Crystals of space group P2/m: minimum direct gap and lattice parameter b

We calculate the minimum direct gap and lattice parameter b of 10 crystals of space group P2/m with r2SCAN+rVV10, running the unnamed code, and collect the results in this table. The mean atomic mass column needs only the formula of each crystal, not a calculation.

```
crystal	minimum direct gap (eV)	mean atomic mass (u)	b (Å)
Sb4Te4SeS	0.22	111	4.18
Bi4Te4SeS	0.55	146	4.28
In4Se3S3	0.73	79	3.88
HfPdS4	0.73	69	3.59
As4Te4SeS	0.74	92	3.93
HfPtSe2S2	1.00	99	3.67
PtSnS4	1.58	74	3.61
Sc2PBrCl2	1.84	45	4.18
Al2PBrCl2	2.26	39	3.75
Nb2O5	2.98	38	3.85
```

The data show a tendency for the minimum direct gap to fall as the mean atomic mass rises, so crystals with a higher mean atomic mass mostly show a smaller minimum direct gap. HfPtSe2S2 and HfPdS4 run against this tendency: HfPtSe2S2 has the higher mean atomic mass (99 u against 69 u), yet its minimum direct gap is larger (1.00 eV against 0.73 eV). At 2.98 eV, the minimum direct gap of Nb2O5 is the largest in the table. Sb4Te4SeS sits at the other end with 0.22 eV. The minimum direct gap follows no steady trend as one element moves down its group: As4Te4SeS 0.74 eV, Sb4Te4SeS 0.22 eV, Bi4Te4SeS 0.55 eV. The mean minimum direct gap is 0.79 eV among the 7 crystals that contain sulfur and 2.36 eV among the others.